**Crystals of the CsCl type: lattice parameter a, elastic constant C11, maximum zone-centre phonon frequency without LO shift and net spin moment per atom**

Set: 8 crystals of the CsCl type. Quantities: lattice parameter a, elastic constant C11, maximum zone-centre phonon frequency without LO shift and net spin moment per atom. Source: PBEsol calculations in VASP.

| crystal | a (Å) | C11 (GPa) | max. phonon at Γ, no LO shift (cm⁻¹) | net moment per atom (μB) |
|---|---|---|---|---|
| LiGd | 3.6855 | 38.28 | 318 | 3.9 |
| GdMg | 3.7800 | 49.85 | 213 | 3.8 |
| ErZn | 3.5063 | 81.18 | 142 | 1.2 |
| GdCu | 3.4453 | 107.88 | 132 | 3.6 |
| CoMo | 2.9608 | 150.89 | 143 | 0.9 |
| CuRh | 2.9313 | 221.90 | 247 | 0.4 |
| FeRu | 2.9143 | 322.03 | 197 | 1.4 |
| MnFe | 2.7721 | 336.83 | 260 | 1.5 |

The elastic constant C11 spans from 38.28 GPa for LiGd to 336.83 GPa for MnFe. A higher elastic constant C11 usually goes with a smaller lattice parameter a in this table. GdMg goes against this. Its elastic constant C11 is higher than that of LiGd (49.85 GPa against 38.28 GPa). Yet its lattice parameter a is larger (3.7800 Å against 3.6855 Å). Group 1: the 3 crystals that contain gadolinium, mean elastic constant C11 65.34 GPa. Group 2: all others, mean elastic constant C11 222.57 GPa.